## Crystals of space group Immm, calculated Fermi velocities

The Fermi velocities below were calculated for 9 crystals of space group Immm with r2SCAN, using VASP. Before these calculations, each structure was relaxed with PBE. The mean atomic mass is derived from the formula alone.

| crystal | mean Fermi velocity (×10⁵ m/s) | mean atomic mass (u) |
|---|---|---|
| Al2Ni | 7.75 | 37.6 |
| VNi2 | 3.48 | 56.1 |
| Pt2Rh | 3.57 | 164.4 |
| Pt2Ru | 3.46 | 163.7 |
| Pt2Os | 3.56 | 193.5 |
| TiAl2 | 3.46 | 33.9 |
| Al2Cu | 11.21 | 39.2 |
| VPt2 | 4.78 | 147.0 |
| Pt2Ir | 3.69 | 194.1 |

The 3 crystals that contain aluminium have a mean Fermi velocity of 7.47 ×10⁵ m/s. The others average 3.76 ×10⁵ m/s. Sorting by mean atomic mass leaves the Fermi velocity without a clear pattern.